Band gap, mean nearest-neighbour distance and surface energy of films with (11-20) faces

Below are band gap, mean nearest-neighbour distance and surface energy of 19 films with (11-20) faces. All values come from PBEsol calculations in the unnamed code.

| crystal | crystal structure | film | band gap (eV) | mean nearest-neighbour distance (Å) | surface energy (J/m²) |
|---|---|---|---|---|---|
| CsVBr3(11-20) | P6_3/mmc | 14.9 Å | 0.000 | 2.7848 | 0.14 |
| Zn5Te3S2(11-20) | R3m | 8.2 Å | 1.835 | 2.4013 | 0.26 |
| PbTe(11-20) | NiAs type | 9.0 Å | 0.583 | 3.0644 | 0.32 |
| TlBiTe2(11-20) | R-3m | 9.0 Å | 0.581 | 3.0106 | 0.33 |
| ZnTe(11-20) | P6_422 | 7.1 Å | 0.591 | 2.5960 | 0.36 |
| GaAgBrN(11-20) | R3m | 6.7 Å | 0.892 | 2.1146 | 0.49 |
| Al3Ga2SbAs4(11-20) | R3m | 4.1 Å | 1.601 | 2.4200 | 0.58 |
| AlGa2BAs4(11-20) | P3m1 | 5.8 Å | 0.193 | 2.2872 | 0.59 |
| Al4GaSb5(11-20) | R3m | 6.5 Å | 0.000 | 2.6573 | 0.64 |
| NiTe(11-20) | NiAs type | 6.0 Å | 0.000 | 2.5038 | 0.67 |
| TiO2(11-20) | P6_222 | 12.4 Å | 3.234 | 1.8135 | 0.69 |
| AlInCO(11-20) | P3m1 | 5.2 Å | 0.000 | 1.9266 | 0.86 |
| Zn3CdO4(11-20) | P3m1 | 4.9 Å | 1.317 | 1.9200 | 0.92 |
| YAl2Si2(11-20) | P-3m1 | 4.2 Å | 0.000 | 2.5486 | 1.19 |
| MgO(11-20) | P6_3/mmc | 8.7 Å | 3.051 | 1.9900 | 1.24 |
| InAlN2(11-20) | R-3m | 4.6 Å | 0.000 | 2.0779 | 2.22 |
| MgMoN2(11-20) | P6_3/mmc | 5.8 Å | 0.000 | 1.9888 | 3.39 |
| WN2(11-20) | P-6m2 | 5.8 Å | 0.000 | 1.5784 | 3.70 |
| TiB2(11-20) | P6/mmm | 7.5 Å | 0.000 | 1.9204 | 4.40 |

The surface energy is highest for TiB2(11-20), at 4.40 J/m², and lowest for CsVBr3(11-20), at 0.14 J/m². The mean nearest-neighbour distance and the surface energy largely run against each other: a larger mean nearest-neighbour distance usually comes with a lower surface energy. The trend does not hold for Al4GaSb5(11-20) and Zn5Te3S2(11-20). With 2.6573 Å against 2.4013 Å, the mean nearest-neighbour distance of Al4GaSb5(11-20) is larger, while its surface energy, 0.64 J/m² against 0.26 J/m², is higher. Likewise, YAl2Si2(11-20) combines a larger mean nearest-neighbour distance than GaAgBrN(11-20) (2.5486 Å versus 2.1146 Å) with a higher surface energy (1.19 J/m² versus 0.49 J/m²). With almost equal mean nearest-neighbour distance, 1.9200 Å for Zn3CdO4(11-20) and 1.9204 Å for TiB2(11-20), the two differ clearly in surface energy: 0.92 J/m² against 4.40 J/m². Averaged over the 4 crystals that contain nitrogen, the surface energy is 2.45 J/m². For the rest it is 0.88 J/m².